The table below lists the Debye temperature and volume per atom of 11 crystals of space group R-3 that contain oxygen, as calculated with CHGNet 0.3.0 in the chgnet package.

| crystal | elastic Debye temperature (K) | volume per atom (Å³) |
|---|---|---|
| Mn3SO6 | 475.31 | 11.0 |
| Na2TaOsO6 | 388.53 | 11.9 |
| KSbO3 | 333.47 | 16.1 |
| LiNbO3 | 298.47 | 11.7 |
| TiNiO3 | 513.13 | 10.4 |
| Sr3TeO6 | 358.34 | 15.5 |
| Na2VOsO6 | 359.18 | 11.0 |
| La2CdNiO6 | 307.23 | 12.9 |
| Ga2O3 | 492.19 | 10.6 |
| Li2TaSbO6 | 515.31 | 10.9 |
| Li2NbSbO6 | 564.18 | 11.0 |

A tendency can be seen for the Debye temperature to be lower in those crystals whose volume per atom is larger. Sr3TeO6 and LiNbO3 illustrate that the relation is not strict: Sr3TeO6 has the larger volume per atom of the two (15.5 Å³ against 11.7 Å³), yet the higher Debye temperature (358.34 K against 298.47 K). Li2NbSbO6 and Ga2O3 likewise depart from the tendency: Li2NbSbO6 has the larger volume per atom (11.0 Å³ against 10.6 Å³), but its Debye temperature of 564.18 K is higher than that of Ga2O3, which is 492.19 K. At the upper end of the Debye temperature values stands Li2NbSbO6, with 564.18 K. At the lower end stands LiNbO3, with 298.47 K.